Densities of states near the Fermi level for a set of crystals that contain carbon

The 18 crystals that contain carbon in the table are listed with their densities of states near the Fermi level. These were obtained from calculations with PBEsol in SIESTA. The structures used here are those relaxed with PBE. The mean atomic mass requires no calculation beyond the formula.

```json
[
  {"crystal": "Mn3AlC", "structure": "Pm-3m", "DOS within 0.2 eV of the Fermi level (states/eV per atom)": 0.78, "mean atomic mass (u)": 41},
  {"crystal": "NbVC2", "structure": "R-3m", "DOS within 0.2 eV of the Fermi level (states/eV per atom)": 0.44, "mean atomic mass (u)": 42},
  {"crystal": "YRe2SiC", "structure": "Cmcm", "DOS within 0.2 eV of the Fermi level (states/eV per atom)": 0.44, "mean atomic mass (u)": 100},
  {"crystal": "NbSiC2", "structure": "P6_3mc", "DOS within 0.2 eV of the Fermi level (states/eV per atom)": 0.41, "mean atomic mass (u)": 36},
  {"crystal": "Ge2SnPb2C", "structure": "P3m1", "DOS within 0.2 eV of the Fermi level (states/eV per atom)": 0.40, "mean atomic mass (u)": 115},
  {"crystal": "Ti2SiC", "structure": "Pmn2_1", "DOS within 0.2 eV of the Fermi level (states/eV per atom)": 0.39, "mean atomic mass (u)": 34},
  {"crystal": "TaWC2", "structure": "R-3m", "DOS within 0.2 eV of the Fermi level (states/eV per atom)": 0.38, "mean atomic mass (u)": 97},
  {"crystal": "HfNbCN", "structure": "R3m", "DOS within 0.2 eV of the Fermi level (states/eV per atom)": 0.33, "mean atomic mass (u)": 74},
  {"crystal": "TaW2CN2", "structure": "Amm2", "DOS within 0.2 eV of the Fermi level (states/eV per atom)": 0.33, "mean atomic mass (u)": 98},
  {"crystal": "HfTiCN", "structure": "R3m", "DOS within 0.2 eV of the Fermi level (states/eV per atom)": 0.31, "mean atomic mass (u)": 63},
  {"crystal": "Zr3Ta2C5", "structure": "R-3m", "DOS within 0.2 eV of the Fermi level (states/eV per atom)": 0.29, "mean atomic mass (u)": 70},
  {"crystal": "HfTa2C3", "structure": "I4/mmm", "DOS within 0.2 eV of the Fermi level (states/eV per atom)": 0.29, "mean atomic mass (u)": 96},
  {"crystal": "Ta2NbC3", "structure": "I4/mmm", "DOS within 0.2 eV of the Fermi level (states/eV per atom)": 0.28, "mean atomic mass (u)": 82},
  {"crystal": "HfTaC2", "structure": "R-3m", "DOS within 0.2 eV of the Fermi level (states/eV per atom)": 0.28, "mean atomic mass (u)": 96},
  {"crystal": "Zr5C2N3", "structure": "R-3m", "DOS within 0.2 eV of the Fermi level (states/eV per atom)": 0.25, "mean atomic mass (u)": 52},
  {"crystal": "Nb2WCN2", "structure": "Amm2", "DOS within 0.2 eV of the Fermi level (states/eV per atom)": 0.12, "mean atomic mass (u)": 68},
  {"crystal": "ScTiCN", "structure": "R3m", "DOS within 0.2 eV of the Fermi level (states/eV per atom)": 0.11, "mean atomic mass (u)": 30},
  {"crystal": "Si2GeSnC2", "structure": "Cm", "DOS within 0.2 eV of the Fermi level (states/eV per atom)": 0.10, "mean atomic mass (u)": 45}
]
```

In this table, the density of states near the Fermi level and the mean atomic mass show no clear relation. In the table, Mn3AlC has the highest density of states near the Fermi level, at 0.78 states/eV per atom, and Si2GeSnC2 has the lowest density of states near the Fermi level, at 0.10 states/eV per atom.

It should be kept in mind that these calculations do not decide whether all of the crystals can be made, and that some exist only on paper.